Collected below are the minimum direct gap and density of 10 crystals that contain fluorine, obtained from PW91 calculations carried out with VASP.

| crystal | structure | minimum direct gap (eV) | density (g/cm³) |
|---|---|---|---|
| NaF | rock salt | 6.2 | 2.7 |
| LiNbF6 | R-3 | 5.3 | 2.8 |
| KF | rock salt | 6.1 | 2.4 |
| LiF | rock salt | 8.9 | 2.6 |
| Li2SnF6 | P-31m | 5.0 | 4.0 |
| CdPtF6 | R-3 | 2.0 | 5.9 |
| ZnPtF6 | R-3 | 1.9 | 5.9 |
| CaPtF6 | R-3 | 2.5 | 4.5 |
| SrF2 | fluorite | 6.9 | 4.2 |
| Li2ZrF6 | P-31m | 6.8 | 3.5 |

Down the group, the density changes direction along the way: LiF 2.6 g/cm³, NaF 2.7 g/cm³, KF 2.4 g/cm³. Broadly speaking, minimum direct gap and density move in opposite directions: the crystals whose minimum direct gap is larger mostly show a lower density. The tendency is not without exceptions. Thus SrF2 has a larger minimum direct gap than LiNbF6 (6.9 eV against 5.3 eV), yet its density is higher: 4.2 g/cm³ compared with 2.8 g/cm³. Averaged over the 3 crystals that contain platinum, the density is 5.4 g/cm³, whereas the others average 3.2 g/cm³.

With PW91, volumes usually come out a little too large, and densities a little too low as a result.